Each row of the table is one of 7 single layers, and the columns give its band gap, electron affinity, mean nearest-neighbour distance and ionisation energy. The numbers were calculated in VASP 6.6.1 with RPBE.

```
crystal,band gap (eV),electron affinity (eV),mean nearest-neighbour distance (Å),ionisation energy (eV)
CaCdCl4,3.965,4.04,2.74,8.01
HfSnS4,0.441,6.15,2.58,6.59
WMo2S6,1.518,4.22,2.42,5.74
BiSb3Te6,0.714,4.38,3.06,5.10
MoTe2,1.021,3.77,2.75,4.79
MgO,2.864,1.90,2.02,4.76
PbO,2.353,1.96,2.37,4.31
```

CaCdCl4 has the highest ionisation energy in the table, at 8.01 eV. The lowest ionisation energy belongs to PbO, at 4.31 eV. Across the table, a larger electron affinity tends to go with a higher ionisation energy. Compare BiSb3Te6 with CaCdCl4. Although BiSb3Te6 has the larger electron affinity (4.38 eV, against 4.04 eV), its ionisation energy of 5.10 eV is lower than the 8.01 eV of CaCdCl4.